For 8 crystals of four elements, the table gives degree of spin polarisation near the Fermi level, density of states near the Fermi level and net spin moment per atom as calculated with SCAN in VASP. The crystal structures were relaxed beforehand with another method, rev-vdW-DF2. Only the formula is needed for the mean atomic mass, so this column is not a calculated result.

| crystal | degree of spin polarisation (%) | DOS within 0.2 eV of the Fermi level (states/eV per atom) | mean atomic mass (u) | net moment per atom (μB) |
|---|---|---|---|---|
| FeCuTeO (P4/nmm) | 53.29 | 0.64 | 65.7 | 1.06 |
| CrWSb2Cl2 (P-6m2) | 51.17 | 0.86 | 91.7 | 0.67 |
| InFePI (P4mm) | 43.75 | 0.63 | 82.1 | 0.57 |
| VGe2SbTe5 (P3m1) | 80.16 | 0.38 | 106.2 | 0.24 |
| VWTeSe3 (P3m1) | 27.16 | 0.18 | 99.9 | 0.17 |
| VMoSe2S2 (P-6m2) | 36.85 | 0.29 | 61.5 | 0.16 |
| VWSeS3 (P3m1) | 55.65 | 0.18 | 68.3 | 0.15 |
| TiSiSnC (R3m) | 51.53 | 0.49 | 51.7 | 0.13 |

FeCuTeO shows the largest net spin moment per atom here (1.06 μB), TiSiSnC the smallest (0.13 μB). Crystals with a larger net spin moment per atom mostly have a higher density of states near the Fermi level as well, though not without exceptions. VWTeSe3 runs against this: its net spin moment per atom is larger than that of TiSiSnC (0.17 μB against 0.13 μB), yet its density of states near the Fermi level, 0.18 states/eV per atom, is lower than the 0.49 states/eV per atom of TiSiSnC. Taking the 4 crystals that contain vanadium as one group, their mean net spin moment per atom is 0.18 μB, against 0.61 μB for the rest.